This memo covers 12 crystals that contain lanthanum. Their formation energy and maximum atomic spin moment come from PBE calculations run in VASP 6.6.1 and are given in the table that follows. Do not count the mean atomic mass among the computed results. It is fixed by the formula. The calculations cover structures regardless of whether they can be made. Some of these crystals exist only on paper.

| crystal | formation energy (eV/atom) | mean atomic mass (u) | max. spin moment of an atom (μB) |
|---|---|---|---|
| La2AlRuO6 (R-3) | −2.700 | 50 | 0.7 |
| La2MnFeO6 (R-3) | −2.550 | 48 | 3.5 |
| LaRuBi2O6 (R3) | −1.539 | 75 | 0.8 |
| LaY3Ni2Si6 (P6/mmm) | −0.860 | 58 | 0.0 |
| La2Ni12P7 (P-3) | −0.739 | 57 | 0.0 |
| LaMnPtGe2 (P4/nmm) | −0.602 | 107 | 2.9 |
| La3Zn4Ni2Pd2 (Immm) | −0.519 | 92 | 0.0 |
| La2Co3Si2 (P2_1/c) | −0.516 | 73 | 0.3 |
| LaCo3PtC (P6/mmm) | −0.293 | 87 | 0.3 |
| LaGa3Co10 (Fmm2) | −0.179 | 67 | 1.6 |
| LaMg4Ni (P-62m) | −0.149 | 49 | 0.0 |
| LaIn2Fe4Ni5 (P4/mbm) | −0.087 | 74 | 2.5 |

There is no clear connection here between maximum atomic spin moment and formation energy.